Results for films with (11-20) faces: electron affinity, ionisation energy and band gap

Below are the electron affinity, ionisation energy and band gap of 18 films with (11-20) faces, all calculated with HSE06@PBE using GPAW 26.7.0. The geometries come from a prior relaxation carried out with PBE.

\begin{tabular}{lrrrrr}
\hline
crystal & crystal structure & film & electron affinity (eV) & ionisation energy (eV) & band gap (eV) \\
\hline
KBrO3(11-20) & R3m & 9.1 Å & 1.84 & 7.620 & 5.8 \\
LiTaO3(11-20) & R3c & 5.2 Å & 1.94 & 7.520 & 5.6 \\
KYS2(11-20) & R-3m & 4.1 Å & 1.96 & 6.042 & 4.1 \\
AlBN2(11-20) & P3m1 & 7.2 Å & 2.18 & 5.817 & 3.6 \\
MgZnSeS(11-20) & P3m1 & 6.1 Å & 3.11 & 6.725 & 3.6 \\
MgCdSeS(11-20) & P3m1 & 4.2 Å & 3.32 & 6.926 & 3.6 \\
Al2CO(11-20) & P-6m2 & 8.7 Å & 2.54 & 5.723 & 3.2 \\
ZnHgS2(11-20) & P3m1 & 4.0 Å & 3.71 & 6.859 & 3.2 \\
ZnCdO2(11-20) & P3m1 & 3.4 Å & 4.27 & 7.193 & 2.9 \\
LiGaS2(11-20) & R3m & 9.0 Å & 3.79 & 6.632 & 2.8 \\
GaInP2(11-20) & P3m1 & 4.0 Å & 3.51 & 6.135 & 2.6 \\
CdS(11-20) & wurtzite & 10.5 Å & 4.18 & 6.731 & 2.5 \\
Zn2CdTe3(11-20) & P3m1 & 6.7 Å & 3.42 & 5.767 & 2.3 \\
ZnCdTe2(11-20) & R3m & 6.8 Å & 3.49 & 5.741 & 2.3 \\
CdPbSeS(11-20) & R3m & 8.3 Å & 3.34 & 5.446 & 2.1 \\
Ga3AsP2(11-20) & P3m1 & 7.9 Å & 3.79 & 5.649 & 1.9 \\
Y2Se2S(11-20) & P-6m2 & 8.8 Å & 2.79 & 4.628 & 1.8 \\
SrHfCO(11-20) & R3m & 6.9 Å & 1.76 & 3.266 & 1.5 \\
\hline
\end{tabular}

Crystals with a higher ionisation energy mostly have a larger band gap as well. The tendency does not hold for ZnCdO2(11-20) and KYS2(11-20). With 7.193 eV against 6.042 eV, ZnCdO2(11-20) has the higher ionisation energy, but its band gap, 2.9 eV, is smaller than that of KYS2(11-20), 4.1 eV. Another exception concerns CdS(11-20) and AlBN2(11-20): CdS(11-20) has the higher ionisation energy (6.731 eV against 5.817 eV), yet its band gap of 2.5 eV is smaller than the 3.6 eV of AlBN2(11-20).